# Results for crystals of two elements: bulk modulus and mean nearest-neighbour distance

Using Quantum ESPRESSO 7.5 and PBEsol, we obtained the bulk modulus and mean nearest-neighbour distance of 10 crystals of two elements, listed in the table that follows.

| crystal | bulk modulus (GPa) | mean nearest-neighbour distance (Å) |
|---|---|---|
| SnO2 (I-42d) | 13.1 | 1.954 |
| SnO2 (P4_2/mnm) | 191.1 | 2.069 |
| VCr3 (Fm-3m) | 261.6 | 2.463 |
| TaGa2 (P6/mmm) | 149.4 | 2.626 |
| HfRu (CsCl type) | 215.5 | 2.777 |
| Li2Te (antifluorite) | 27.2 | 2.792 |
| LaSi (Pnma) | 74.0 | 2.801 |
| Hf2Cu (I4/mmm) | 132.9 | 2.802 |
| ZrPt (CsCl type) | 184.9 | 2.868 |
| Nb3In (Fm-3m) | 167.6 | 2.872 |

In this table, the bulk modulus shows no clear dependence on the mean nearest-neighbour distance. HfRu and LaSi have almost the same mean nearest-neighbour distance (2.777 Å and 2.801 Å) but a clearly different bulk modulus: 215.5 GPa against 74.0 GPa. At the top end of the mean nearest-neighbour distance values sits Nb3In with 2.872 Å. At the bottom end is SnO2 (I-42d) with 1.954 Å.